For 9 point defects in crystals that contain nickel, the density of states near the Fermi level and maximum shift of a host atom given here were obtained from calculations with r2SCAN, performed in the unnamed plane-wave code.

```
crystal     crystal structure                                                      defect  DOS within 0.4 eV of the Fermi level (states/eV per atom)  max. shift of a host atom (Å)
ScNi2             cubic Laves                         Sc-on-Ni antisite, cell of 24 atoms                                                        0.7                           0.14
Co5NiS8                 F-43m  Ni-on-S antisite (next to 3 Co and 1 Ni), cell of 28 atoms                                                        0.7                           0.26
NiS                 NiAs type                                Ni vacancy, cell of 35 atoms                                                        0.7                           0.16
Nb2Al3Ni             P6_3/mmc                                Al vacancy, cell of 35 atoms                                                        0.6                           0.14
La2CdNiSb4              P-4m2           Ni-on-Sb antisite (site 2 of 3), cell of 32 atoms                                                        0.5                           0.33
GaNi7P2                I4/mmm                 Ni vacancy (12-fold site), cell of 49 atoms                                                        0.5                           0.03
Al7Ni                    C2/m       Al vacancy (next to 11 Al and 1 Ni), cell of 31 atoms                                                        0.4                           0.23
Al3NiCu2                 P2/m        Al vacancy (next to 6 Cu and 2 Ni), cell of 23 atoms                                                        0.2                           0.34
CoNi3Si8                 R-3m                  Si vacancy (site 1 of 4), cell of 35 atoms                                                        0.2                           0.05
```

The maximum shift of a host atom ranges from 0.03 Å for the Ni vacancy in GaNi7P2 to 0.34 Å for the Al vacancy in Al3NiCu2. The density of states near the Fermi level does not follow the maximum shift of a host atom in any recognizable way across the crystals listed.